### Crystals of two elements: density and volume per atom

The following table gives the density and volume per atom for 18 crystals of two elements. Every entry is the result of a PBE+D3(BJ) calculation performed with VASP.

```
crystal	structure	density (g/cm³)	volume per atom (Å³)
K16Na	Pmm2	0.9	67.3
C3O	Cm	2.0	10.9
KS8	Pmmm	2.1	26.3
Mg2C	CdI2 type	2.1	16.1
C3N	Cm	2.6	7.9
CO2	I-42d	3.1	7.7
TiAl3	I4/mmm	3.5	15.3
TiSi	Pnma	4.4	14.3
LaB6	Pm-3m	4.8	10.0
SnS	rock salt	5.2	23.9
ZrB	rock salt	5.9	14.4
BaSn3	P6_3/mmc	6.6	31.0
TiSe	CsCl type	6.7	15.7
TaS2	CdI2 type	7.3	18.5
TaS2	P6_3/mmc	7.4	18.4
ZnNi	CsCl type	8.9	11.6
HfPd	CsCl type	13.3	17.8
HfN	NiAs type	14.0	11.4
```

No crystal in the table exceeds K16Na in volume per atom (67.3 Å³), and none falls below CO2 (7.7 Å³). I can see no clear relation between volume per atom and density in this table. The density of a crystal is its mean atomic mass divided by its volume per atom. With the mass in u and the volume in Å³, multiplying the quotient by 1.6605 gives the density in g/cm³.